Data brief: change in volume per atom and distance to the site's neighbours of point defects in crystals that contain aluminium

Calculations with PBE in the unnamed code gave the change in volume per atom and distance to the site's neighbours of 18 point defects in crystals that contain aluminium, which are listed in the table.

```
crystal      crystal structure                                                                defect  change in volume (%)  mean distance to neighbours (Å)
Al2Ga3InN6                  Cm                                                              16.7% Mn                 0.610                           2.0017
Al2Os                   I4/mmm   Zn-doped, −1.6% biaxial strain in the (001) plane, cell of 48 atoms                 0.018                           2.7999
Al                         fcc                                            Sn-doped, cell of 27 atoms                 2.792                           2.9451
AlGa5N6                     R3                                                               16.7% O                 3.351                           2.0342
AlCuSiSe4                 Ama2                                            Ag-doped, cell of 42 atoms                 1.432                           2.6147
Al2Ga3SbAs4                R3m                                            Cd-doped, cell of 30 atoms                 0.627                           2.6270
AlCu2Ag                   Cmmm                                            Pt-doped, cell of 32 atoms                 0.838                           2.7564
Al2Ir                   P4/mmm                                            Ag-doped, cell of 24 atoms                 1.634                           2.6728
Al3Ga5N8                  P3m1                                            Hg-doped, cell of 48 atoms                 1.701                           2.2323
Al3CuPt                   P3m1    Pd-doped, +2% biaxial strain in the (0001) plane, cell of 45 atoms                 0.004                           2.6934
AlGa4InN6                   Cm                                             C-doped, cell of 36 atoms                 0.689                           2.0124
KAlF4                    I-4m2                                            Sr-doped, cell of 48 atoms                 2.522                           2.6392
AlIn3P3N                  Amm2                                                              16.7% Ge                 0.300                           2.3495
Al2GaP3                     Cm                                            Sn-doped, cell of 24 atoms                 2.411                           2.5750
InAlN2                    P3m1  Cd-doped, +1.5% biaxial strain in the (0001) plane, cell of 36 atoms                 0.511                           2.2178
AlNi                      R-3m                                            Mn-doped, cell of 32 atoms                 0.694                           2.6375
Nb6AlSiC4                P-6m2                                            Zn-doped, cell of 48 atoms                -0.016                           3.0135
Al2AsP                   P-4m2                                            Te-doped, cell of 32 atoms                 1.865                           2.7140
```

No clear relation between the change in volume per atom and the distance to the site's neighbours appeared in this table. Across the table, the distance to the site's neighbours ranged from 2.0017 Å for Al2Ga3InN6 with 16.7% Mn to 3.0135 Å for Zn-doped Nb6AlSiC4.